# Computed maximum atomic spin moment and band gap on the k-point mesh for crystals of space group P-3m1

We calculated the maximum atomic spin moment and band gap on the k-point mesh of 20 crystals of space group P-3m1. The method was r2SCAN, and the runs were done in VASP. The structures were relaxed beforehand. That was done with PBE+U. Gaps under 0.1 eV are given as zero.

```json
[
  {"crystal": "SrCa3V2O9", "max. spin moment of an atom (μB)": 0.00, "gap on the k-point mesh (eV)": 1.70},
  {"crystal": "Na6TiV2F18", "max. spin moment of an atom (μB)": 0.97, "gap on the k-point mesh (eV)": 0.67},
  {"crystal": "Sr3Ta2NiO9", "max. spin moment of an atom (μB)": 1.70, "gap on the k-point mesh (eV)": 3.10},
  {"crystal": "K2V2Sb2O7", "max. spin moment of an atom (μB)": 1.74, "gap on the k-point mesh (eV)": 1.13},
  {"crystal": "KNiW2O8", "max. spin moment of an atom (μB)": 1.99, "gap on the k-point mesh (eV)": 0.00},
  {"crystal": "RbCoRe2O8", "max. spin moment of an atom (μB)": 2.19, "gap on the k-point mesh (eV)": 0.72},
  {"crystal": "Sr3Nb2VO9", "max. spin moment of an atom (μB)": 2.23, "gap on the k-point mesh (eV)": 0.00},
  {"crystal": "Ca3TiMn2O9", "max. spin moment of an atom (μB)": 2.75, "gap on the k-point mesh (eV)": 1.76},
  {"crystal": "Na6TiMn2F18", "max. spin moment of an atom (μB)": 2.82, "gap on the k-point mesh (eV)": 3.08},
  {"crystal": "Na2CrO2F", "max. spin moment of an atom (μB)": 2.93, "gap on the k-point mesh (eV)": 2.53},
  {"crystal": "Cs2LiCoF6", "max. spin moment of an atom (μB)": 3.20, "gap on the k-point mesh (eV)": 0.85},
  {"crystal": "Na2Mn2Ga2O7", "max. spin moment of an atom (μB)": 3.67, "gap on the k-point mesh (eV)": 0.00},
  {"crystal": "K2Mn2Bi2O7", "max. spin moment of an atom (μB)": 3.73, "gap on the k-point mesh (eV)": 0.00},
  {"crystal": "Sr5V3Mn2O15", "max. spin moment of an atom (μB)": 3.75, "gap on the k-point mesh (eV)": 0.00},
  {"crystal": "Cs2FeCoF6", "max. spin moment of an atom (μB)": 3.80, "gap on the k-point mesh (eV)": 0.90},
  {"crystal": "MnNi2Cu3O6", "max. spin moment of an atom (μB)": 3.88, "gap on the k-point mesh (eV)": 0.00},
  {"crystal": "FeNi2F9", "max. spin moment of an atom (μB)": 4.12, "gap on the k-point mesh (eV)": 0.00},
  {"crystal": "Mn2FeAg3O6", "max. spin moment of an atom (μB)": 4.15, "gap on the k-point mesh (eV)": 0.00},
  {"crystal": "TlFeMo2O8", "max. spin moment of an atom (μB)": 4.18, "gap on the k-point mesh (eV)": 1.98},
  {"crystal": "Ba3Nb2MnO9", "max. spin moment of an atom (μB)": 4.49, "gap on the k-point mesh (eV)": 1.18}
]
```

Take the 3 crystals that contain titanium as one group. Their band gap on the k-point mesh averages 1.84 eV. Everything else averages 0.83 eV. Sorting by band gap on the k-point mesh does not sort the maximum atomic spin moment. The two look unrelated in this set of crystals.